Results for point defects in crystals that contain lithium: change in volume per atom and distance to the site's neighbours

The table lists the change in volume per atom and distance to the site's neighbours of 7 point defects in crystals that contain lithium, calculated with SevenNet-0 in SevenNet.

| crystal | crystal structure | defect | change in volume (%) | mean distance to neighbours (Å) |
|---|---|---|---|---|
| LiNbO2 | P6_3/mmc | Si-doped, cell of 32 atoms | 12.1 | 2.63 |
| LiTaGeO5 | C2/c | Bi-doped, cell of 32 atoms | 3.4 | 2.14 |
| Li3N | P6/mmm | C-doped, cell of 32 atoms | 3.1 | 2.13 |
| LiH | rock salt | 6.25% Ni | 0.6 | 1.72 |
| LiGaSe2 | I-42d | Zn-doped, cell of 32 atoms | 0.0 | 2.53 |
| Li8TeS3 | Pm-3m | As-doped, cell of 48 atoms | −0.9 | 2.52 |
| Li2ZnSnS4 | I-4 | Ga-doped, cell of 32 atoms | −1.3 | 2.31 |

With 12.1 %, the change in volume per atom of Si-doped LiNbO2 is the largest in the table. The change in volume per atom of Ga-doped Li2ZnSnS4, −1.3 %, is the smallest. In this table, the distance to the site's neighbours and the change in volume per atom show no clear relation to each other.